Using PET-OMat-S+D3(BJ) calculations run in UPET, the bulk modulus and volume per atom were determined for 6 crystals of space group P4/mmm that contain chlorine. The results are shown below. Of the quantities in the table, the mean atomic mass is the one that follows from the formula rather than from a calculation.

| crystal | bulk modulus (GPa) | mean atomic mass (u) | volume per atom (Å³) |
|---|---|---|---|
| CsPbBr2Cl | 21.6 | 107.1 | 39.852 |
| CsPbBrCl2 | 22.6 | 98.2 | 38.114 |
| CsNaPb2Cl6 | 20.2 | 78.3 | 37.007 |
| Rb2ICl | 15.8 | 83.3 | 36.148 |
| K2CuCl4 | 14.9 | 40.5 | 28.375 |
| K2NiCl4 | 15.9 | 39.8 | 27.803 |

The bulk modulus ranges from 14.9 GPa for K2CuCl4 to 22.6 GPa for CsPbBrCl2. In these crystals, a higher bulk modulus generally goes along with a larger volume per atom. Comparing CsPbBrCl2 with CsPbBr2Cl shows a departure from the tendency: CsPbBrCl2 has the higher bulk modulus (22.6 GPa versus 21.6 GPa) but the smaller volume per atom (38.114 Å³ versus 39.852 Å³). Although the bulk modulus of Rb2ICl (15.8 GPa) is close to that of K2NiCl4 (15.9 GPa), the volume per atom is 36.148 Å³ for the one and 27.803 Å³ for the other.